### Calculated lattice parameter a and density of crystals of space group I4/mcm

Here you find 7 crystals of space group I4/mcm with their lattice parameter a and density, each calculated with SCAN+rVV10 in VASP.

| crystal | a (Å) | density (g/cm³) |
|---|---|---|
| Ti2Ni | 5.968 | 5.9 |
| PbS2 | 6.117 | 6.4 |
| CoPb2 | 6.550 | 13.0 |
| AlGaSe2 | 7.783 | 4.5 |
| SrHfO3 | 5.705 | 7.8 |
| Zr2Ni | 6.432 | 7.4 |
| Hf2Ni | 6.306 | 13.5 |

Knowing the density of a crystal here tells you little about its lattice parameter a. Of all entries, AlGaSe2 shows the largest lattice parameter a (7.783 Å) and SrHfO3 the smallest (5.705 Å).